Below are 13 crystals of three elements. Their bulk modulus, Young's modulus and volume per atom come from calculations with PET-OMAD-S, run in UPET.

```json
[
  {"crystal": "Na4HI3", "structure": "Pm-3m", "bulk modulus (GPa)": 17.0, "Young's modulus (GPa)": 24.9, "volume per atom (Å³)": 30.3},
  {"crystal": "RbKF2", "structure": "P4/mmm", "bulk modulus (GPa)": 28.9, "Young's modulus (GPa)": 40.3, "volume per atom (Å³)": 20.6},
  {"crystal": "Sr3CaPb12", "structure": "Im-3m", "bulk modulus (GPa)": 38.0, "Young's modulus (GPa)": 41.3, "volume per atom (Å³)": 29.9},
  {"crystal": "SiSn2Pb", "structure": "P3m1", "bulk modulus (GPa)": 42.1, "Young's modulus (GPa)": 43.9, "volume per atom (Å³)": 32.1},
  {"crystal": "Li2MgAg3", "structure": "P-3m1", "bulk modulus (GPa)": 54.5, "Young's modulus (GPa)": 44.8, "volume per atom (Å³)": 16.0},
  {"crystal": "Pb4Te3Se", "structure": "Pm-3m", "bulk modulus (GPa)": 45.0, "Young's modulus (GPa)": 53.6, "volume per atom (Å³)": 32.3},
  {"crystal": "Sn4SbAs3", "structure": "Pm-3m", "bulk modulus (GPa)": 64.6, "Young's modulus (GPa)": 72.9, "volume per atom (Å³)": 24.6},
  {"crystal": "Cu2AuSn", "structure": "Ama2", "bulk modulus (GPa)": 108.5, "Young's modulus (GPa)": 76.4, "volume per atom (Å³)": 15.7},
  {"crystal": "Zr4Si3Ge", "structure": "P2/m", "bulk modulus (GPa)": 117.9, "Young's modulus (GPa)": 138.9, "volume per atom (Å³)": 17.9},
  {"crystal": "HfPtGe", "structure": "half-Heusler", "bulk modulus (GPa)": 157.0, "Young's modulus (GPa)": 156.2, "volume per atom (Å³)": 19.0},
  {"crystal": "YSc5N6", "structure": "P2/m", "bulk modulus (GPa)": 193.5, "Young's modulus (GPa)": 361.8, "volume per atom (Å³)": 11.7},
  {"crystal": "Ta2WN3", "structure": "P-62m", "bulk modulus (GPa)": 317.3, "Young's modulus (GPa)": 438.0, "volume per atom (Å³)": 11.1},
  {"crystal": "AlB2N3", "structure": "Cmc2_1", "bulk modulus (GPa)": 289.8, "Young's modulus (GPa)": 490.0, "volume per atom (Å³)": 7.2}
]
```

Sorting the rows by bulk modulus reveals a pattern. Crystals whose bulk modulus is higher tend to have a Young's modulus that is higher, though not in every case. The tendency does not hold everywhere. Take Li2MgAg3 and Pb4Te3Se. The bulk modulus of Li2MgAg3 is 54.5 GPa and that of Pb4Te3Se is 45.0 GPa, so Li2MgAg3 has the higher bulk modulus. Even so, the Young's modulus of Li2MgAg3 is lower than that of Pb4Te3Se, 44.8 GPa compared with 53.6 GPa. Of all the crystals here, AlB2N3 has the highest Young's modulus, with 490.0 GPa. The lowest Young's modulus is found for Na4HI3, with 24.9 GPa.